For 11 crystals that contain neodymium, I calculated volume per atom and net spin moment per atom outside the frozen 4f shells with PBE+U in VASP, and the table collects them. Unlike the other columns, the mean atomic mass follows from the formula alone.

```json
[
  {"crystal": "Sr3NdMn2O8 (Amm2)", "volume per atom (Å³)": 13.5, "mean atomic mass (u)": 46.07, "net moment per atom, without frozen 4f (μB)": 0.5},
  {"crystal": "NdGd2Al12 (Immm)", "volume per atom (Å³)": 20.4, "mean atomic mass (u)": 52.17, "net moment per atom, without frozen 4f (μB)": 1.0},
  {"crystal": "Nd2Eu3Sb3 (P6_3/mcm)", "volume per atom (Å³)": 33.2, "mean atomic mass (u)": 138.71, "net moment per atom, without frozen 4f (μB)": 2.9},
  {"crystal": "SrNd3Ni2O8 (Amm2)", "volume per atom (Å³)": 13.0, "mean atomic mass (u)": 54.69, "net moment per atom, without frozen 4f (μB)": 0.2},
  {"crystal": "NdGdBiSb3 (C2/m)", "volume per atom (Å³)": 29.7, "mean atomic mass (u)": 145.96, "net moment per atom, without frozen 4f (μB)": 0.0},
  {"crystal": "LiNdNi6O8 (Pmm2)", "volume per atom (Å³)": 11.4, "mean atomic mass (u)": 39.46, "net moment per atom, without frozen 4f (μB)": 0.0},
  {"crystal": "LiNdCr2O6 (Pmc2_1)", "volume per atom (Å³)": 10.8, "mean atomic mass (u)": 35.12, "net moment per atom, without frozen 4f (μB)": 0.4},
  {"crystal": "NdEuMgP3 (Pnma)", "volume per atom (Å³)": 23.6, "mean atomic mass (u)": 68.90, "net moment per atom, without frozen 4f (μB)": 1.2},
  {"crystal": "LaNdCo2O6 (Pmc2_1)", "volume per atom (Å³)": 12.0, "mean atomic mass (u)": 49.70, "net moment per atom, without frozen 4f (μB)": 0.0},
  {"crystal": "Nd3HfFe5O14 (P321)", "volume per atom (Å³)": 13.5, "mean atomic mass (u)": 48.45, "net moment per atom, without frozen 4f (μB)": 0.2},
  {"crystal": "Nd2GdAlCo3 (Cmcm)", "volume per atom (Å³)": 20.3, "mean atomic mass (u)": 92.79, "net moment per atom, without frozen 4f (μB)": 0.9}
]
```

The largest volume per atom in the table belongs to Nd2Eu3Sb3 at 33.2 Å³, and the smallest to LiNdCr2O6 at 10.8 Å³. Mostly, the crystals with a larger volume per atom also show a higher mean atomic mass. An exception shows up with Sr3NdMn2O8, whose volume per atom of 13.5 Å³ is larger than that of LaNdCo2O6 (12.0 Å³). Its mean atomic mass, 46.07 u, is nonetheless lower than the 49.70 u of LaNdCo2O6. Mean volume per atom: 12.4 Å³ for the 6 crystals that contain oxygen, 25.4 Å³ for all the others.